## Table of density of states near the Fermi level, density and mean nearest-neighbour distance for crystals of space group P-6m2 that contain arsenic

Listed in this table are 6 crystals of space group P-6m2 that contain arsenic, together with their density of states near the Fermi level, density and mean nearest-neighbour distance. All values were calculated with LDA using VASP 6.6.1.

\begin{tabular}{lrrr}
\hline
crystal & DOS within 0.2 eV of the Fermi level (states/eV per atom) & density (g/cm³) & mean nearest-neighbour distance (Å) \\
\hline
VCo2MoAs4 & 0.508 & 8.34 & 2.3655 \\
Cd3BiAs2N & 0.252 & 6.67 & 2.4323 \\
Cd3BiSbAs2 & 0.237 & 6.01 & 2.6715 \\
Cd3BiAs2P & 0.207 & 5.96 & 2.5932 \\
Sc2AlAs3 & 0.201 & 4.91 & 2.6724 \\
LuIn2Bi2As & 0.061 & 7.16 & 2.7332 \\
\hline
\end{tabular}

- The largest mean nearest-neighbour distance in the table belongs to LuIn2Bi2As (2.7332 Å). The smallest is that of VCo2MoAs4 (2.3655 Å).
- In general, a larger mean nearest-neighbour distance is accompanied by a lower density of states near the Fermi level, though the relation is not strict.
- Compare Cd3BiSbAs2 and Cd3BiAs2P: the mean nearest-neighbour distance is larger for Cd3BiSbAs2 (2.6715 Å against 2.5932 Å), whereas the density of states near the Fermi level of Cd3BiSbAs2 is higher (0.237 states/eV per atom against 0.207 states/eV per atom). This does not follow the tendency.

As a rule, LDA gives slightly smaller volumes than are measured, and therefore slightly higher densities.